Calculated minimum direct gap and electron affinity of films with (11-20) faces

For 8 films with (11-20) faces, the minimum direct gap and electron affinity were calculated with HSE06@PBE. The calculations were performed with GPAW, and the results are collected in the table. Prior to these calculations, all structures had been relaxed with PBE.

| crystal | crystal structure | film | minimum direct gap (eV) | electron affinity (eV) |
|---|---|---|---|---|
| MgZnO2(11-20) | R3m | 6.5 Å | 3.8 | 3.4 |
| ZnBeSe2(11-20) | P3m1 | 5.8 Å | 3.7 | 3.2 |
| MgZnSeS(11-20) | P3m1 | 10.1 Å | 3.4 | 3.3 |
| ZnCdSe2(11-20) | P3m1 | 8.4 Å | 2.5 | 4.0 |
| LiO(11-20) | P6_3/mmc | 4.7 Å | 4.1 | 1.7 |
| Ga2CS(11-20) | R3m | 5.3 Å | 1.3 | 4.2 |
| LiTaO3(11-20) | R-3 | 5.3 Å | 5.9 | 2.4 |
| ZnSe(11-20) | wurtzite | 4.0 Å | 3.7 | 3.1 |

The electron affinities and minimum direct gaps in the table are broadly anticorrelated: crystals with a larger electron affinity mostly show a smaller minimum direct gap. This trend is not followed by MgZnO2(11-20) and ZnBeSe2(11-20). For MgZnO2(11-20), the electron affinity is 3.4 eV and the minimum direct gap is 3.8 eV, while for ZnBeSe2(11-20) they are 3.2 eV and 3.7 eV. Thus the electron affinity of MgZnO2(11-20) is larger, but its minimum direct gap is larger. Averaged over the 3 crystals that contain oxygen, the electron affinity is 2.5 eV. For the other crystals, the average is 3.6 eV. With 4.2 eV, Ga2CS(11-20) has the largest electron affinity of all crystals in the table, whereas the electron affinity of LiO(11-20) is smallest, at 1.7 eV.